The volume per atom and band gap in this table came from r2SCAN calculations run in VASP, one for each of the 9 crystals of space group P2/m that contain sulfur.

```
crystal    volume per atom (Å³)  band gap (eV)
Pb4TeSeS2                 29.33          0.503
Sn4Te2SeS                 28.73          0.000
Sn4TeSeS2                 26.85          0.000
MnGaS2I                   24.91          0.895
ZrPdTe2S2                 24.20          0.000
HfPdTe2S2                 24.18          0.000
AlCdS2Cl                  22.91          1.783
PdPtTe2S2                 22.55          0.000
Ge6SeS5                   20.00          0.000
```

Between band gap and volume per atom we found no clear relation in this table. We grouped together the 6 crystals that contain tellurium. Their volume per atom averaged 25.97 Å³, while the other crystals averaged 22.61 Å³.

These calculations could not show whether every one of these crystals can actually be made. Some exist only on paper.